Crystals with the wurtzite structure: band gaps

The table holds calculated band gaps. It covers 14 crystals with the wurtzite structure. The method is rSCAN, and the program is VASP 6.6.1. Before these calculations, all structures had been relaxed with PBEsol. Unlike the other columns, the mean atomic mass needs no calculation. It is fixed by the formula.

| crystal | mean atomic mass (u) | band gap (eV) |
|---|---|---|
| HgSe | 140 | 0.00 |
| HgS | 116 | 0.00 |
| TaN | 97 | 0.00 |
| GaSb | 96 | 0.42 |
| CdSe | 96 | 1.13 |
| AlSb | 74 | 1.38 |
| AgCl | 72 | 1.53 |
| CdS | 72 | 1.65 |
| ZnTe | 96 | 1.91 |
| AlAs | 51 | 2.10 |
| SiC | 20 | 2.69 |
| ZnS | 49 | 2.85 |
| MgS | 28 | 4.10 |
| AlN | 20 | 4.79 |

The mean atomic masses mostly run against the band gaps. A crystal with a larger band gap usually has a lower mean atomic mass. ZnTe and AlSb run against this tendency. The band gap of ZnTe is larger, at 1.91 eV against 1.38 eV. Yet its mean atomic mass is higher, at 96 u against 74 u. In ZnS 2.85 eV, CdS 1.65 eV, HgS 0.00 eV, one element goes down its group of the periodic table. The band gap decreases steadily along the series.